**Calculated band gaps of crystals of space group P4_32_12**

For 7 crystals of space group P4_32_12, the band gaps given below were calculated with PBE in GPAW 26.7.0. The mean atomic mass is not a calculated result but follows directly from the chemical formula.

\begin{tabular}{lrr}
\hline
crystal & mean atomic mass (u) & band gap (eV) \\
\hline
GeO2 & 34.9 & 3.118 \\
Ge & 72.6 & 0.276 \\
SiO2 & 20.0 & 5.449 \\
SeO2 & 37.0 & 2.279 \\
TeS2 & 63.9 & 0.968 \\
Sn & 118.7 & 0.000 \\
SO2 & 21.4 & 2.944 \\
\hline
\end{tabular}

Ordered by band gap, the crystals fall roughly into the reverse order of mean atomic mass. The trend does not hold for GeO2 relative to SO2. The band gap is larger for GeO2 (3.118 eV) than for SO2 (2.944 eV), while the mean atomic mass is higher for GeO2 (34.9 u) than for SO2 (21.4 u). Crystals that contain oxygen, 4 in number, average 3.447 eV in band gap, while the remainder average 0.415 eV.

Band gaps calculated with PBE are usually smaller than measured ones.